With LDA in GPAW 26.7.0, the band gaps were calculated for 8 crystals of space group Imm2. The results are listed in the table. Before these calculations, the structures had been relaxed with PBEsol. The mean atomic mass is not a result of the calculations. It follows from the formula.

| crystal | band gap (eV) | mean atomic mass (u) |
|---|---|---|
| SiGeO4 | 4.1 | 27.5 |
| NaLiC2 | 3.4 | 13.5 |
| Zn2BeSeS2 | 2.5 | 47.1 |
| BaSrTi2O6 | 1.9 | 41.7 |
| Zn2CdSeS2 | 1.0 | 64.4 |
| Ti2MoCN2 | 0.0 | 38.6 |
| ZrHfTiN3 | 0.0 | 59.9 |
| GaIn2Sb2As | 0.0 | 103.0 |

In most cases, a larger band gap goes with a lower mean atomic mass. Exceptions may occur. One exception is Zn2BeSeS2 compared with Ti2MoCN2: Zn2BeSeS2 has the larger band gap of the two (2.5 eV against 0.0 eV), yet its mean atomic mass is higher (47.1 u against 38.6 u). If only the 3 crystals that contain titanium are taken, the mean band gap is 0.6 eV. For the others, the mean is 2.2 eV.

It is known that LDA usually gives band gaps smaller than those measured.